## Calculated effective hole mass, band gap and formation energy of crystals of space group R3 that contain nitrogen

For 7 crystals of space group R3 that contain nitrogen, the effective hole mass, band gap and formation energy given below were calculated with PBEsol using the unnamed plane-wave code. The mean atomic mass is given by the composition alone and requires no calculation of the crystal.

```
crystal,hole mass (mₑ),band gap (eV),mean atomic mass (u),formation energy (eV/atom)
Hf3Si3N8,1.5,2.70,52.3,-1.233
Zr3Si3N8,1.5,2.42,33.6,-1.205
SiBPN4,1.1,4.12,18.0,-0.914
ScGa5N6,0.5,2.19,39.8,-0.747
AlGa5N6,0.5,2.23,38.3,-0.733
AlGa4InN6,0.4,1.69,42.1,-0.614
Ga5InN6,0.4,1.34,45.6,-0.465
```

The band gap is largest for SiBPN4, with 4.12 eV, and smallest for Ga5InN6, with 1.34 eV. On the whole, the band gap increases with the effective hole mass, though the trend admits exceptions. Take Zr3Si3N8 and SiBPN4. The effective hole mass of Zr3Si3N8 is larger, 1.5 mₑ against 1.1 mₑ, but its band gap, 2.42 eV, is smaller than that of SiBPN4, 4.12 eV. The 3 crystals that contain silicon have a mean band gap of 3.08 eV. For the others, the mean is 1.86 eV.